The following table holds calculated work function, maximum atomic spin moment, surface energy and density of states near the Fermi level for 15 films that contain cobalt. We run all calculations with PBEsol in GPAW.

| crystal | crystal structure | film | work function (eV) | max. spin moment of an atom (μB) | surface energy (J/m²) | DOS within 0.2 eV of the Fermi level (states/eV per atom) |
|---|---|---|---|---|---|---|
| CsCoCuS2(100) | I-4m2 | 7.7 Å | 3.701 | 1.87 | 0.4 | 0.65 |
| CoNiSi2(110) | Pmm2 | 4.3 Å | 5.000 | 0.00 | 1.5 | 0.79 |
| VCo2Sn(110) | Heusler | 8.4 Å | 4.581 | 0.86 | 1.6 | 0.86 |
| Al2CoAg(110) | P4/mmm | 6.1 Å | 4.793 | 0.40 | 1.7 | 0.71 |
| GaCo3(0001) | P6_3/mmc | 6.1 Å | 4.939 | 1.56 | 1.9 | 1.25 |
| CoCu(10-10) | P-3m1 | 6.4 Å | 4.838 | 1.75 | 2.2 | 0.79 |
| Al2CoIr(110) | P4/mmm | 6.2 Å | 5.012 | 0.00 | 2.3 | 0.71 |
| AlFe3Co2(110) | P4/mmm | 5.9 Å | 4.837 | 2.85 | 2.4 | 0.94 |
| FeCo2Pt3(110) | P4/mmm | 7.5 Å | 5.135 | 3.03 | 2.5 | 1.24 |
| CoRh(11-20) | R-3m | 7.8 Å | 4.488 | 1.91 | 2.6 | 1.51 |
| FeCo(010) | P2_1/m | 9.9 Å | 4.983 | 2.73 | 2.7 | 0.96 |
| CoNi3(100) | I4/mmm | 6.9 Å | 4.970 | 1.90 | 2.7 | 1.49 |
| CoNiRu(11-20) | P3m1 | 5.1 Å | 4.575 | 1.72 | 2.8 | 1.68 |
| CoNi(11-20) | WC type | 7.3 Å | 4.549 | 1.92 | 2.9 | 1.42 |
| FeCo4(001) | C2/m | 5.3 Å | 4.654 | 2.44 | 3.0 | 1.10 |

We find no clear link between density of states near the Fermi level and work function in these data.